I calculated the work function, density of states near the Fermi level, mean nearest-neighbour distance and surface energy of 12 films that contain tantalum with PBEsol, using the unnamed plane-wave code, and collected the results in the table below.

```
crystal          crystal structure    film  work function (eV)  DOS within 0.2 eV of the Fermi level (states/eV per atom)  mean nearest-neighbour distance (Å)  surface energy (J/m²)
TaSn2(101)                  I4/mcm   8.6 Å               4.383                                                        0.6                                2.770                    1.3
Ti2TaBi(110)                P4/mmm   9.8 Å               4.239                                                        1.0                                2.764                    1.4
Ta2VC3(010)                   Immm  10.9 Å               3.909                                                        0.4                                2.110                    1.7
TaCo2Cu(11-20)                P3m1   8.0 Å               4.462                                                        1.2                                2.379                    1.8
TaNbC2(11-20)                P-6m2   5.6 Å               3.949                                                        0.3                                2.073                    2.3
TiTaC(110)                    Imma   8.7 Å               4.090                                                        0.6                                2.103                    2.4
Ta8Au(110)                  I4/mmm   6.8 Å               4.814                                                        1.2                                2.790                    3.1
TaNb2N3(11-20)               P-6m2   8.8 Å               4.261                                                        0.5                                2.138                    3.3
Ta2Nb2C3(11-20)                R3m   4.7 Å               3.916                                                        0.6                                2.068                    3.5
TaMoN(101)                  P4/nmm   8.6 Å               4.622                                                        0.6                                2.114                    3.5
ScTaC2(11-20)                 R-3m   4.8 Å               3.943                                                        0.5                                2.154                    3.6
Ta2NbC3(001)                  Immm   9.4 Å               4.122                                                        0.4                                2.160                    3.7
```

As a rule, the mean nearest-neighbour distance is larger where the work function is larger, though not in every case. TaMoN(101) has a larger work function than Ti2TaBi(110) (4.622 eV against 4.239 eV), yet its mean nearest-neighbour distance is smaller (2.114 Å against 2.764 Å). The mean nearest-neighbour distance ranges from 2.068 Å for Ta2Nb2C3(11-20) up to 2.790 Å for Ta8Au(110). Although Ti2TaBi(110) (4.239 eV) and TaNb2N3(11-20) (4.261 eV) are close in work function, their mean nearest-neighbour distance differs clearly, with 2.764 Å for Ti2TaBi(110) against 2.138 Å for TaNb2N3(11-20).